# Crystals of space group R-3m, computed density and volume per atom

The table holds calculated density and volume per atom of 15 crystals of space group R-3m. Method: PBE. Program: the unnamed code. Unlike the other values, the mean atomic mass is fixed by the formula.

```
crystal    density (g/cm³)  mean atomic mass (u)  volume per atom (Å³)
Sc2S                   3.3                 40.66                  20.6
LuY3O2                 5.6                 78.95                  23.4
NaI                    3.6                 74.95                  34.5
SiGe7                  4.8                 67.06                  23.4
TiGe                   6.1                 60.25                  16.4
Cu                     8.8                 63.55                  12.0
Mg5O                   2.0                 22.92                  18.6
Li3Pt3Sb2              4.6                106.20                  38.4
SnP2                   4.2                 60.22                  23.6
In3Mo3Te               8.4                108.56                  21.6
GaIn2P3                4.7                 65.38                  23.0
MgW                   10.0                104.07                  17.3
VSi                    4.5                 39.51                  14.6
Os                    22.0                190.23                  14.3
Tl2H3                  8.0                 82.36                  17.1
```

Where the density is higher, the mean atomic mass is mostly higher too. Cu does not follow this. Its density is higher than that of Li3Pt3Sb2, 8.8 g/cm³ against 4.6 g/cm³. Yet its mean atomic mass is lower: 63.55 u against 106.20 u. Volume per atom: 38.4 Å³ for Li3Pt3Sb2, 12.0 Å³ for Cu. This difference outweighs the heavier atoms of Li3Pt3Sb2. So Li3Pt3Sb2 is less dense. Density is mean atomic mass over volume per atom. A further exception follows. TiGe has a higher density than NaI (6.1 g/cm³ against 3.6 g/cm³). Its mean atomic mass is lower (60.25 u against 74.95 u). Density is mean atomic mass divided by volume per atom. For NaI the mean atomic mass is higher than for TiGe. But the volume per atom is 34.5 Å³ against 16.4 Å³. The larger volume makes NaI the less dense crystal. Os has the highest density in the table, 22.0 g/cm³. The lowest density belongs to Mg5O, with 2.0 g/cm³. The volumes here come from PBE. They are usually slightly larger than measured, and the densities slightly lower.